Computed volume per atom and elastic constant C13 of crystals that contain chlorine

The table lists volume per atom and elastic constant C13 for 15 crystals that contain chlorine. I calculated all values with LDA in VASP.

| crystal | structure | volume per atom (Å³) | C13 (GPa) |
|---|---|---|---|
| Ba2NCl | R-3m | 25.831 | 39.00 |
| Li5Br2Cl3 | R-3m | 16.698 | 20.62 |
| Na3ICl2 | P-6m2 | 24.152 | 14.43 |
| BaClF | P4/nmm | 21.925 | 45.89 |
| Rb3ICl2 | P-6m2 | 36.199 | 13.75 |
| Cu5AgCl6 | P3m1 | 18.547 | 62.10 |
| PbClF | P4/nmm | 19.004 | 54.49 |
| CsPbBr2Cl | P4/mmm | 37.101 | 8.11 |
| Sr2NCl | R-3m | 21.598 | 36.75 |
| CaClF | P4/nmm | 15.863 | 54.89 |
| SrClF | P4/nmm | 18.395 | 50.57 |
| CsBa2PCl2 | P-6m2 | 34.131 | 18.42 |
| TiAsCl | P3m1 | 19.538 | 11.34 |
| BaCaCl2F2 | P4mm | 18.718 | 51.06 |
| Cs2ICl | R-3m | 44.555 | 14.20 |

The elastic constant C13 ranges from 8.11 GPa for CsPbBr2Cl to 62.10 GPa for Cu5AgCl6. The elastic constant C13 and the volume per atom tend to move in opposite directions here. One exception: Ba2NCl has a higher elastic constant C13 than TiAsCl, 39.00 GPa against 11.34 GPa, but its volume per atom is larger, 25.831 Å³ against 19.538 Å³. Mean elastic constant C13: 51.38 GPa for the 5 crystals that contain fluorine, 23.87 GPa for the rest.

With LDA, calculated volumes usually fall slightly short of measured ones, which makes densities slightly too high.